Computed minimum direct gaps of crystals of space group P-3m1

Listed here are 11 crystals of space group P-3m1 with their minimum direct gaps. These are calculated values, obtained with HSE03 in the unnamed code, not measurements. Before these calculations, the structures had been relaxed with another method, PBEsol. Unlike the other columns, the mean atomic mass was not calculated but simply taken from the formula.

```
crystal    mean atomic mass (u)  minimum direct gap (eV)
Sr2TiGeO6                  39.2                    3.904
Ca2PbF6                    44.6                    6.082
SrCa2F6                    31.3                    9.184
ZrHf2O6                    60.5                    5.087
Hf2SnO6                    63.5                    4.457
Ca2GeO4                    31.0                    5.109
Sc2InN3                    41.1                    2.482
Sc2AlN3                    26.5                    2.260
BaCa2F6                    36.8                    8.874
Hf2TiO6                    55.6                    3.376
Sc2GaN3                    33.6                    2.292
```

Knowing the mean atomic mass of a crystal here tells one little about its minimum direct gap. Consider Sc2AlN3 2.260 eV, Sc2GaN3 2.292 eV, Sc2InN3 2.482 eV. Here one element moves down its group while the rest stay the same, and the minimum direct gap increases each time.

The 3 crystals that contain fluorine have a mean minimum direct gap of 8.047 eV. For the others the mean is 3.621 eV. SrCa2F6 and Ca2GeO4 have nearly the same mean atomic mass (31.3 u and 31.0 u), but clearly different minimum direct gaps: 9.184 eV and 5.109 eV.